Calculated volume per atom, minimum optical phonon frequency, maximum zone-centre phonon frequency without LO shift and density of crystals of space group C2/m

This table contains 9 crystals of space group C2/m. For each, the volume per atom, minimum optical phonon frequency, maximum zone-centre phonon frequency without LO shift and density were calculated with PET-MAD-S 1.6 in UPET 0.3.1.

\begin{tabular}{lrrrr}
\hline
crystal & volume per atom (Å³) & min. optical phonon at Γ (cm⁻¹) & max. phonon at Γ, no LO shift (cm⁻¹) & density (g/cm³) \\
\hline
Li3Zn2Bi2 & 20.28 & 25.85 & 281 & 6.66 \\
Al4Cu3 & 13.64 & 90.05 & 371 & 5.19 \\
SiGe3 & 22.14 & 67.53 & 462 & 4.61 \\
W6Mo & 15.91 & 88.33 & 214 & 17.88 \\
ScTi4TaGa8 & 16.29 & 44.01 & 330 & 7.10 \\
GaIn2Sb2P & 25.98 & -162.32 & 465 & 6.11 \\
Ti4MoN5 & 9.60 & -109.68 & 598 & 6.19 \\
YSc5N6 & 11.85 & 171.97 & 652 & 4.64 \\
BaW2Se6 & 28.83 & 28.83 & 296 & 6.26 \\
\hline
\end{tabular}

The density ranges from 4.61 g/cm³ for SiGe3 to 17.88 g/cm³ for W6Mo. In most cases, a higher maximum zone-centre phonon frequency without LO shift goes with a lower density. Ti4MoN5 and Al4Cu3 depart from this tendency. The maximum zone-centre phonon frequency without LO shift of Ti4MoN5 is higher (598 cm⁻¹ against 371 cm⁻¹), but its density is higher (6.19 g/cm³ against 5.19 g/cm³).

Phonon frequencies below zero in this table are imaginary frequencies written with a negative sign. They indicate that this form of the structure is not stable.